**Table of net spin moments per atom for crystals that contain sodium**

This table holds calculated net spin moments per atom for 10 crystals that contain sodium. The method is r2SCAN, and the program is VASP 6.6.1. All structures were first relaxed with PBE+U. The calculations here then started from them. Unlike the other columns, the mean atomic mass is taken from the formula alone.

```
crystal       structure  net moment per atom (μB)  mean atomic mass (u)
Na2Cr3NiO8         R-3m                       0.6                    28
Na2MnAgO3      P4_2/mnm                       0.5                    37
NaScMnO4           Imma                       0.4                    27
Na2MgCrF7          Imma                       0.3                    23
NaTa4Fe5O18          Cm                       0.2                    47
Na5Mn3AgO6         C2/c                       0.0                    32
Na2MnNiO3    P2_12_12_1                       0.0                    30
NaMnP3O9          P-6c2                       0.0                    22
NaTiV2F11          C2/m                       0.0                    25
KNaCoO2            Cccm                       0.0                    31
```

No clear link between the mean atomic mass and the net spin moment per atom shows up in these rows.

Calculations of this kind do not show whether all of these crystals can be made, and some of them exist only on paper.